### Values of minimum direct gaps for a set of crystals of space group P3m1

Using GPAW with PBEsol, we computed minimum direct gaps for 11 crystals of space group P3m1. The values follow. A note on structures. These were relaxed with rev-vdW-DF2 before the calculations here. The mean atomic mass is not a calculated result. It follows directly from the formula.

\begin{tabular}{lrr}
\hline
crystal & mean atomic mass (u) & minimum direct gap (eV) \\
\hline
Ge2BiSbTe5 & 123.8 & 0.43 \\
HfSnSe2S2 & 86.5 & 0.87 \\
AlGe2SbSe5 & 76.5 & 0.53 \\
Al2PCl & 30.1 & 0.77 \\
ScBN2 & 20.9 & 2.27 \\
GeBi3SbSe7 & 114.5 & 0.15 \\
AlBN2 & 16.5 & 2.76 \\
WMoSe3S & 91.5 & 0.93 \\
GeBi3SbS7 & 87.1 & 0.49 \\
GeBi3SbTe7 & 142.9 & 0.34 \\
ScGe2SbSe5 & 78.5 & 0.63 \\
\hline
\end{tabular}

Which crystal has the largest minimum direct gap? It is AlBN2, at 2.76 eV. The smallest belongs to GeBi3SbSe7, at 0.15 eV. The minimum direct gap and the mean atomic mass tend to move in opposite directions in this table. A crystal with a larger minimum direct gap will most often have a lower mean atomic mass. A few may break the pattern.

Not every pair follows the trend. For WMoSe3S the minimum direct gap is 0.93 eV and the mean atomic mass is 91.5 u. For AlGe2SbSe5 they are 0.53 eV and 76.5 u. So WMoSe3S has the larger minimum direct gap, but its mean atomic mass is higher. In this table, 6 crystals contain germanium. Their mean minimum direct gap is 0.43 eV. The remaining crystals average 1.52 eV. The values GeBi3SbS7 0.49 eV, GeBi3SbSe7 0.15 eV, GeBi3SbTe7 0.34 eV come from one group of the periodic table. Only one element changes. Here the minimum direct gap shows no steady trend.